Calculations with PBE in GPAW provided the effective hole masses of 7 crystals that contain germanium, which are listed in the table below. The structures were taken from an earlier relaxation with rev-vdW-DF2. The mean atomic mass follows from the chemical formula, so it does not depend on the calculations.

| crystal | mean atomic mass (u) | hole mass (mₑ) |
|---|---|---|
| Ge3SnTeSe3 (Pm) | 87.6 | 0.24 |
| GeSnSe2 (Pmc2_1) | 87.3 | 0.35 |
| Ge6Sn2Se5S3 (Pm) | 72.8 | 0.34 |
| SrGeS2 (Pmc2_1) | 56.1 | 0.46 |
| GePSe3 (C2/m) | 68.1 | 0.43 |
| GeBi3SbTe7 (P3m1) | 142.9 | 0.08 |
| Ge4Se3S (Pm) | 69.9 | 0.60 |

Crystals with a larger effective hole mass tend to have a lower mean atomic mass. One counterexample is GeSnSe2, whose effective hole mass of 0.35 mₑ is larger than that of Ge6Sn2Se5S3 (0.34 mₑ). Its mean atomic mass of 87.3 u is nevertheless higher than the 72.8 u found for Ge6Sn2Se5S3. The largest effective hole mass in the table belongs to Ge4Se3S (0.60 mₑ), the smallest to GeBi3SbTe7 (0.08 mₑ).